Volume per atom and density calculated for crystals that contain hafnium

VASP calculations at the PBE level were carried out for 15 crystals that contain hafnium, and the resulting volume per atom and density are tabulated below. Mean atomic masses are obtained from the formulas alone and were not calculated.

| crystal | volume per atom (Å³) | mean atomic mass (u) | density (g/cm³) |
|---|---|---|---|
| Hf2I3 (P-3m1) | 32.6 | 148 | 7.51 |
| Hf2TiB2 (P6/mmm) | 16.3 | 85 | 8.71 |
| HfB5 (F-43m) | 8.7 | 39 | 7.37 |
| Hf2N (rutile) | 15.7 | 124 | 13.07 |
| Sr4HfO (P4/mmm) | 35.9 | 91 | 4.20 |
| Hf3As4 (P-43m) | 28.9 | 119 | 6.86 |
| Hf3TiO3 (P4mm) | 13.3 | 90 | 11.23 |
| Hf2AlN3 (P-3m1) | 10.7 | 71 | 11.00 |
| HfS4 (P4/mmm) | 20.5 | 61 | 4.97 |
| Hf3C4 (P1) | 14.2 | 83 | 9.71 |
| Hf2H (CdI2 type) | 15.5 | 119 | 12.82 |
| Hf3S5 (Pm-3m) | 17.7 | 87 | 8.15 |
| Hf2S (P4/nmm) | 17.9 | 130 | 12.01 |
| ZrHfSe4 (I-42m) | 33.1 | 98 | 4.90 |
| HfGa2As2 (P6/mmm) | 28.3 | 94 | 5.50 |

Crystals with a larger volume per atom tend to have a lower density. This tendency is not followed by Hf2S and HfB5. Although Hf2S has the larger volume per atom (17.9 Å³ against 8.7 Å³), its density is higher (12.01 g/cm³ against 7.37 g/cm³). The higher density of Hf2S compared with HfB5, despite the larger volume per atom of Hf2S, results from the greater mean atomic mass of Hf2S, 130 u against 39 u. Density being the mean atomic mass over the volume per atom, this difference in mass accounts for the result. The volume per atom of Hf3S5 (17.7 Å³) is nearly the same as that of Hf2S (17.9 Å³), but the density differs clearly: 8.15 g/cm³ against 12.01 g/cm³. The highest density in the table is found for Hf2N (13.07 g/cm³), the lowest for Sr4HfO (4.20 g/cm³).